## Table of density of states near the Fermi level and mean nearest-neighbour distance across crystals that contain tantalum

This memo covers 10 crystals that contain tantalum. Their density of states near the Fermi level and mean nearest-neighbour distance come from WC calculations run in SIESTA and are given in the table that follows.

| crystal | structure | DOS within 0.2 eV of the Fermi level (states/eV per atom) | mean nearest-neighbour distance (Å) |
|---|---|---|---|
| Sr2TiTaO6 | P4/mmm | 0.20 | 2.13 |
| HfTa3C4 | Pmmm | 0.31 | 2.23 |
| Ta2Au2P3Cl3 | Amm2 | 0.41 | 2.48 |
| TaNbCo6 | P4/mmm | 1.02 | 2.54 |
| ZrTaSiN | R3m | 0.38 | 2.32 |
| Ta2S5 | I4/mmm | 0.43 | 2.31 |
| Ta2NbMoP4 | P3m1 | 0.32 | 2.50 |
| TaAl | CsCl type | 0.96 | 2.77 |
| K2TaNbSe6 | P4/mmm | 0.44 | 2.74 |
| LiTa2Au | Pmmm | 0.87 | 2.70 |

The mean nearest-neighbour distance spans a range from 2.13 Å for Sr2TiTaO6 up to 2.77 Å for TaAl. The table shows a positive tendency between density of states near the Fermi level and mean nearest-neighbour distance. A higher density of states near the Fermi level mostly comes with a larger mean nearest-neighbour distance. When Ta2S5 and Ta2NbMoP4 are compared, the tendency is reversed: Ta2S5 has the higher density of states near the Fermi level, 0.43 states/eV per atom against 0.32 states/eV per atom, yet its mean nearest-neighbour distance is smaller, 2.31 Å against 2.50 Å. A second exception is TaNbCo6, which has a higher density of states near the Fermi level than K2TaNbSe6 (1.02 states/eV per atom against 0.44 states/eV per atom), yet its mean nearest-neighbour distance is smaller than that of K2TaNbSe6 (2.54 Å against 2.74 Å).